Substitution energy and change in volume per atom of point defects in crystals that contain indium

The table lists the substitution energy and change in volume per atom of 12 point defects in crystals that contain indium, calculated with PBEsol in Quantum ESPRESSO.

```
crystal,crystal structure,defect,substitution energy (eV),change in volume (%)
YGa2InN4,I-4,"Pb-doped, cell of 32 atoms",4.686,0.563
Ti3InN4,Pm-3m,"C-doped, cell of 32 atoms",1.516,0.375
Ga2In5P7,Imm2,"Pb-doped, cell of 28 atoms",1.477,1.660
Ti3In,P6_3/mmc,"Mg-doped, cell of 24 atoms",1.366,0.055
Ga5InAs4P2,P3m1,"Ge-doped, cell of 36 atoms",1.205,0.730
In3BiO6,R3,"Mo-doped, cell of 30 atoms",0.822,-1.028
Ga4In2As5P,Pmm2,"Zn-doped, cell of 24 atoms",0.679,-0.372
In2Au,antifluorite,"Li-doped, cell of 24 atoms",0.629,-0.385
LiIn2AgTe4,I-4,"Na-doped, cell of 32 atoms",0.444,2.013
InCuSe2,I-42d,"Cd-doped, cell of 32 atoms",0.236,-0.412
In2BP2N,P3m1,"Ge-doped, cell of 24 atoms",0.140,4.688
InN,wurtzite,"S-doped, cell of 36 atoms",-0.354,3.190
```

Neither a rising nor a falling trend of the change in volume per atom with the substitution energy can be identified in these data. Averaged over the 4 crystals that contain gallium, the substitution energy is 2.012 eV. For the remaining crystals the mean is 0.600 eV. The defects are neutral, and their energies refer to atoms exchanged with the pure elements.